## Calculated surface energy, mean nearest-neighbour distance, ionisation energy and minimum direct gap for films with (100) faces

Calculated surface energy, mean nearest-neighbour distance, ionisation energy and minimum direct gap for 11 films with (100) faces (PBEsol, VASP 6.6.1).

```
crystal,crystal structure,film,surface energy (J/m²),mean nearest-neighbour distance (Å),ionisation energy (eV),minimum direct gap (eV)
KMgBi(100),P4/nmm,9.7 Å,0.43,3.11,3.460,0.5
CsRbSe(100),P4/nmm,11.5 Å,0.20,3.43,3.226,1.7
Ga2InN3(100),Cmc2_1,14.9 Å,1.75,1.95,6.112,1.2
GaIn3Te4(100),I-42m,4.1 Å,0.26,2.87,4.890,0.6
SiGeO4(100),P-42_1m,6.5 Å,1.16,1.76,8.518,3.0
ZrHfO4(100),Cmmm,13.7 Å,1.03,2.01,7.439,3.7
AlGaInSb3(100),Imm2,4.4 Å,0.46,2.65,4.846,0.9
MgZnHg3Te5(100),Imm2,4.5 Å,0.20,2.69,5.213,1.5
Zn2HgTe2Se(100),Imm2,6.4 Å,0.29,2.55,5.194,1.2
Li3Al2GaO6(100),C2/m,4.3 Å,2.02,1.79,4.589,2.3
AlGa2P3(100),I-4m2,3.9 Å,0.74,2.29,5.729,2.0
```

On the whole, crystals with a larger mean nearest-neighbour distance have a lower surface energy, though not without exception. Against the trend, KMgBi(100) has a surface energy of 0.43 J/m², higher than the 0.20 J/m² of MgZnHg3Te5(100), even though its mean nearest-neighbour distance of 3.11 Å is larger than the 2.69 Å of MgZnHg3Te5(100).